**Computed electron affinity and mean nearest-neighbour distance across films that contain tin**

The table below lists the electron affinity and mean nearest-neighbour distance of 7 films that contain tin, all calculated with PBEsol in Quantum ESPRESSO.

```
crystal         crystal structure    film  electron affinity (eV)  mean nearest-neighbour distance (Å)
HfSnS4(010)                    Pc  12.6 Å                     5.4                               2.4914
MgSnO3(11-20)                 R-3  10.6 Å                     5.4                               2.0153
CaSnO3(0001)                  R-3  15.2 Å                     1.3                               2.1027
SnPbSeS(11-20)                R3m   8.4 Å                     3.6                               2.6939
ZrPdSn(110)          half-Heusler   4.5 Å                     4.0                               2.6159
ZnSn2O3(100)                 C2/m   8.9 Å                     3.1                               2.0438
PtSnS4(110)                  Imma   7.6 Å                     5.3                               2.3613
```

The electron affinity and the mean nearest-neighbour distance do not appear to be related in any clear way for these crystals. The mean nearest-neighbour distance ranges from 2.0153 Å for MgSnO3(11-20) up to 2.6939 Å for SnPbSeS(11-20).